We report the Fermi velocity and product of resistivity and mean free path of 8 crystals that contain tungsten, calculated at the LDA level with SIESTA. The calculations employ structures relaxed in advance with PBEsol.

```
crystal  structure  mean Fermi velocity (×10⁵ m/s)  resistivity × mean free path (×10⁻¹⁶ Ω m²)
NbWMo2        Cmmm                             7.3                                         8.3
HfWSi         P3m1                             3.6                                        18.0
WSiC2          R3m                             3.5                                        15.7
HfWC          P3m1                             2.2                                        48.4
TiWC          P3m1                             2.2                                        43.2
WSiGe         I4mm                             4.9                                        42.3
TiWN          P3m1                             5.5                                        10.1
WMoN2         Pmm2                             5.6                                         6.2
```

Of the crystals considered, HfWC has the largest product of resistivity and mean free path, at 48.4 ×10⁻¹⁶ Ω m², whereas WMoN2 has the smallest, at 6.2 ×10⁻¹⁶ Ω m². In broad terms, the product of resistivity and mean free path tends to be smaller where the Fermi velocity is higher. WSiGe and WSiC2 run counter to this tendency. The Fermi velocity of WSiGe (4.9 ×10⁵ m/s) exceeds that of WSiC2 (3.5 ×10⁵ m/s), whereas the product of resistivity and mean free path of WSiGe (42.3 ×10⁻¹⁶ Ω m²) is larger than that of WSiC2 (15.7 ×10⁻¹⁶ Ω m²). The 3 crystals that contain carbon have a mean product of resistivity and mean free path of 35.8 ×10⁻¹⁶ Ω m², compared with 17.0 ×10⁻¹⁶ Ω m² for the remainder.